## Table of ionisation energy, band gap and electron affinity for films with (110) faces

For 17 films with (110) faces, the ionisation energy, band gap and electron affinity were computed with PBE, using PySCF. The results are given in the table. The crystal structures had been relaxed with PBEsol before these calculations.

<table>
<tr><th>crystal</th><th>crystal structure</th><th>film</th><th>ionisation energy (eV)</th><th>band gap (eV)</th><th>electron affinity (eV)</th></tr>
<tr><td>ZnS(110)</td><td>zinc blende</td><td>15.2 Å</td><td>6.0</td><td>2.37</td><td>3.7</td></tr>
<tr><td>ZnSe(110)</td><td>zinc blende</td><td>10.0 Å</td><td>5.5</td><td>1.92</td><td>3.6</td></tr>
<tr><td>InP(110)</td><td>zinc blende</td><td>4.2 Å</td><td>5.4</td><td>1.79</td><td>3.6</td></tr>
<tr><td>AlN(110)</td><td>zinc blende</td><td>4.6 Å</td><td>5.1</td><td>1.65</td><td>3.4</td></tr>
<tr><td>SnS2(110)</td><td>I-42d</td><td>12.2 Å</td><td>6.5</td><td>1.51</td><td>5.0</td></tr>
<tr><td>CdTe(110)</td><td>zinc blende</td><td>11.6 Å</td><td>5.2</td><td>1.42</td><td>3.8</td></tr>
<tr><td>CdSe(110)</td><td>zinc blende</td><td>10.7 Å</td><td>5.6</td><td>1.35</td><td>4.2</td></tr>
<tr><td>AlP(110)</td><td>zinc blende</td><td>11.6 Å</td><td>5.8</td><td>1.26</td><td>4.5</td></tr>
<tr><td>In2AsP(110)</td><td>–</td><td>8 Å, As at the surface</td><td>4.8</td><td>1.17</td><td>3.6</td></tr>
<tr><td>PbS(110)</td><td>rock salt</td><td>12.5 Å</td><td>4.4</td><td>1.05</td><td>3.3</td></tr>
<tr><td>VGaS4(110)</td><td>Cmcm</td><td>5.6 Å</td><td>4.6</td><td>0.90</td><td>3.7</td></tr>
<tr><td>Pb3TeSe2(110)</td><td>I4/mmm</td><td>12.5 Å</td><td>4.4</td><td>0.80</td><td>3.6</td></tr>
<tr><td>InAs(110)</td><td>zinc blende</td><td>10.7 Å</td><td>4.7</td><td>0.69</td><td>4.0</td></tr>
<tr><td>In2SbAs(110)</td><td>–</td><td>9 Å, Sb at the surface</td><td>4.5</td><td>0.65</td><td>3.8</td></tr>
<tr><td>GeSnTeSe(110)</td><td>P4mm</td><td>11.8 Å</td><td>4.3</td><td>0.62</td><td>3.7</td></tr>
<tr><td>InN(110)</td><td>–</td><td>11 Å, In at the surface</td><td>5.3</td><td>0.45</td><td>4.8</td></tr>
<tr><td>HgTe(110)</td><td>zinc blende</td><td>13.8 Å</td><td>4.5</td><td>0.38</td><td>4.1</td></tr>
</table>

The band gap and the ionisation energy tend to go together in this table: a larger band gap usually comes with a higher ionisation energy. Compare PbS(110) with InN(110). Although PbS(110) has the larger band gap (1.05 eV versus 0.45 eV), its ionisation energy of 4.4 eV is lower than the 5.3 eV of InN(110). ZnS(110) has the largest band gap in the table (2.37 eV), and HgTe(110) the smallest (0.38 eV).